The table below lists the calculated formation energy and band gap of 10 crystals that contain indium. All values were obtained with PBE+D3(BJ) in VASP.

```json
[
  {"crystal": "GaIn2SbAs2", "structure": "I-4m2", "formation energy (eV/atom)": -0.12, "band gap (eV)": 0.0},
  {"crystal": "VInAs2I2", "structure": "Cm", "formation energy (eV/atom)": -0.24, "band gap (eV)": 0.0},
  {"crystal": "InSb3S6", "structure": "R3m", "formation energy (eV/atom)": -0.42, "band gap (eV)": 0.4},
  {"crystal": "In2CuAu3SnBi2", "structure": "P3m1", "formation energy (eV/atom)": -0.02, "band gap (eV)": 0.0},
  {"crystal": "Ta2InBiSe8", "structure": "P2", "formation energy (eV/atom)": -0.52, "band gap (eV)": 0.0},
  {"crystal": "InB5N6", "structure": "P-62m", "formation energy (eV/atom)": -0.72, "band gap (eV)": 3.1},
  {"crystal": "In4Cu3Sn", "structure": "P4mm", "formation energy (eV/atom)": 0.11, "band gap (eV)": 0.0},
  {"crystal": "InAuBr4", "structure": "R-3m", "formation energy (eV/atom)": -0.49, "band gap (eV)": 0.0},
  {"crystal": "TaInAs2Cl2", "structure": "Pm", "formation energy (eV/atom)": -0.39, "band gap (eV)": 0.0},
  {"crystal": "Al2Ga5InSe8", "structure": "P3m1", "formation energy (eV/atom)": -0.56, "band gap (eV)": 0.9}
]
```

When the crystals are compared pairwise, the one with the larger band gap mostly has the lower formation energy. Against this trend, InSb3S6 has a larger band gap than Ta2InBiSe8 (0.4 eV versus 0.0 eV), and still the formation energy of InSb3S6 is higher: -0.42 eV/atom against -0.52 eV/atom.